For 15 crystals that contain gallium, the formation energy, estimated Vickers hardness and transverse speed of sound were computed with PET-OMAD-S using UPET, and the results are collected in the following table.

```json
[
  {"crystal": "GaAlN2", "structure": "I-42d", "formation energy (eV/atom)": -1.043, "estimated Vickers hardness (GPa)": 16.11, "transverse speed of sound (km/s)": 4.75},
  {"crystal": "AlGa5N6", "structure": "Cm", "formation energy (eV/atom)": -0.756, "estimated Vickers hardness (GPa)": 15.61, "transverse speed of sound (km/s)": 4.27},
  {"crystal": "Ga3AsP2", "structure": "I-4m2", "formation energy (eV/atom)": -0.367, "estimated Vickers hardness (GPa)": 6.44, "transverse speed of sound (km/s)": 3.05},
  {"crystal": "Ga7As5P2", "structure": "R3m", "formation energy (eV/atom)": -0.331, "estimated Vickers hardness (GPa)": 5.81, "transverse speed of sound (km/s)": 2.77},
  {"crystal": "Al2Ga2InAs5", "structure": "Imm2", "formation energy (eV/atom)": -0.326, "estimated Vickers hardness (GPa)": 4.93, "transverse speed of sound (km/s)": 2.62},
  {"crystal": "AlGa2InAs4", "structure": "Cm", "formation energy (eV/atom)": -0.299, "estimated Vickers hardness (GPa)": 4.84, "transverse speed of sound (km/s)": 2.53},
  {"crystal": "Ga2InAs2P", "structure": "Imm2", "formation energy (eV/atom)": -0.286, "estimated Vickers hardness (GPa)": 4.90, "transverse speed of sound (km/s)": 2.52},
  {"crystal": "AlGaSbAs", "structure": "I2_12_12_1", "formation energy (eV/atom)": -0.231, "estimated Vickers hardness (GPa)": 4.98, "transverse speed of sound (km/s)": 2.64},
  {"crystal": "Ga2In2SbP3", "structure": "Amm2", "formation energy (eV/atom)": -0.184, "estimated Vickers hardness (GPa)": 4.49, "transverse speed of sound (km/s)": 2.46},
  {"crystal": "GaIn2N3", "structure": "I-4m2", "formation energy (eV/atom)": -0.168, "estimated Vickers hardness (GPa)": 9.31, "transverse speed of sound (km/s)": 3.03},
  {"crystal": "Al3GaInSb5", "structure": "Cm", "formation energy (eV/atom)": -0.105, "estimated Vickers hardness (GPa)": 3.90, "transverse speed of sound (km/s)": 2.31},
  {"crystal": "GaIn2Sb3", "structure": "Imm2", "formation energy (eV/atom)": -0.085, "estimated Vickers hardness (GPa)": 3.33, "transverse speed of sound (km/s)": 1.97},
  {"crystal": "GaIn3Sb4", "structure": "R3m", "formation energy (eV/atom)": -0.073, "estimated Vickers hardness (GPa)": 3.17, "transverse speed of sound (km/s)": 1.93},
  {"crystal": "GaB4As5", "structure": "Cm", "formation energy (eV/atom)": 0.008, "estimated Vickers hardness (GPa)": 12.77, "transverse speed of sound (km/s)": 3.97},
  {"crystal": "GaIn4BSb6", "structure": "Cm", "formation energy (eV/atom)": 0.092, "estimated Vickers hardness (GPa)": 3.18, "transverse speed of sound (km/s)": 1.90}
]
```

The lowest formation energy was calculated for GaAlN2, -1.043 eV/atom, whereas GaIn4BSb6 reaches the highest formation energy in the set, 0.092 eV/atom. When the crystals are compared in pairs, the one with the higher transverse speed of sound usually has the lower formation energy. A counterexample is GaB4As5, whose transverse speed of sound (3.97 km/s) is higher than that of Ga2InAs2P (2.52 km/s) but whose formation energy (0.008 eV/atom) is higher than the value for Ga2InAs2P (-0.286 eV/atom). Averaged over the 3 crystals that contain nitrogen, the formation energy is -0.656 eV/atom. For the remaining crystals the mean is -0.182 eV/atom.